The following 9 crystals of space group P2/m are shown with formation energy and lattice parameter a. The calculations used vdW-DF-C09 and were run in SIESTA.

\begin{tabular}{lrr}
\hline
crystal & formation energy (eV/atom) & a (Å) \\
\hline
ScAlCu2O4 & -2.35 & 5.271 \\
ScInCu2O4 & -1.87 & 5.663 \\
BaZrAl4Ge4 & -0.30 & 6.952 \\
ZrHf2SnTe8 & -0.65 & 7.004 \\
TaPt2SnSe8 & -0.39 & 5.660 \\
ScGaCu2O4 & -1.97 & 5.357 \\
NiPdTe4 & -0.18 & 5.237 \\
TaPt2SnTe8 & -0.16 & 5.806 \\
NbInP2Cl2 & -0.45 & 5.996 \\
\hline
\end{tabular}

- The lattice parameter a ranges from 5.237 Å for NiPdTe4 to 7.004 Å for ZrHf2SnTe8.
- No clear link between lattice parameter a and formation energy appears in these data.
- The lattice parameter a grows at every step along ScAlCu2O4 5.271 Å, ScGaCu2O4 5.357 Å, ScInCu2O4 5.663 Å, where one element moves down its group.
- For lattice parameter a, ScAlCu2O4 and NiPdTe4 are close, at 5.271 Å and 5.237 Å. For formation energy they are far apart, at -2.35 eV/atom and -0.18 eV/atom.